Values of Debye temperature and elastic constant C13 are given for 6 crystals of three elements. They were obtained from MACE-MPA-0 calculations run in MACE 0.3.16. Mean atomic mass: computed from the formula, independent of the calculations.

| crystal | elastic Debye temperature (K) | mean atomic mass (u) | C13 (GPa) |
|---|---|---|---|
| InAgO (P4/mmm) | 123 | 79.6 | 68 |
| Sr2CaTe3 (P-3m1) | 219 | 99.7 | 23 |
| Hf3NbO8 (P4/mmm) | 490 | 63.0 | 107 |
| Ga2In3N5 (R-3m) | 490 | 55.4 | 97 |
| Hf2Ta3C5 (I4/mmm) | 592 | 96.0 | 160 |
| TiVC (P4/nmm) | 751 | 36.9 | 130 |

The elastic constant C13 is highest for Hf2Ta3C5 and lowest for Sr2CaTe3, at 160 GPa and 23 GPa respectively. Crystals with a higher elastic constant C13 tend to have a higher Debye temperature. The trend does not hold for InAgO relative to Sr2CaTe3: elastic constant C13 68 GPa against 23 GPa, Debye temperature 123 K against 219 K. The crystal with the higher elastic constant C13 thus has the lower Debye temperature.